## Work function and density of states near the Fermi level of films with (100) faces

This entry covers 8 films with (100) faces. Their work function and density of states near the Fermi level were calculated with r2SCAN+rVV10, using the unnamed plane-wave code. Structures were relaxed beforehand with r2SCAN.

```
crystal	crystal structure	film	work function (eV)	DOS within 0.2 eV of the Fermi level (states/eV per atom)
AlCuAg(100)	Imm2	7.6 Å	4.2	0.243
VO2(100)	Pnma	18.5 Å	6.0	0.292
Co2NiSi6(100)	I4/mmm	7.5 Å	5.2	0.510
HfCo4Ge6(100)	I-42m	9.2 Å	4.6	0.610
LaNi2P2(100)	I4/mmm	4.0 Å	3.5	0.551
NbAl5Ni2(100)	I4/mmm	3.9 Å	4.5	0.514
InNiPdSb(100)	Pmn2_1	5.5 Å	4.3	0.561
GaNiPdAs(100)	Pmn2_1	5.2 Å	4.6	0.574
```

The density of states near the Fermi level is highest for HfCo4Ge6(100), with 0.610 states/eV per atom. It is lowest for AlCuAg(100), with 0.243 states/eV per atom. Knowing the work function of a crystal in this table says little about its density of states near the Fermi level. The mean density of states near the Fermi level is 0.542 states/eV per atom for the 5 crystals that contain nickel. It is 0.382 states/eV per atom for the remaining ones.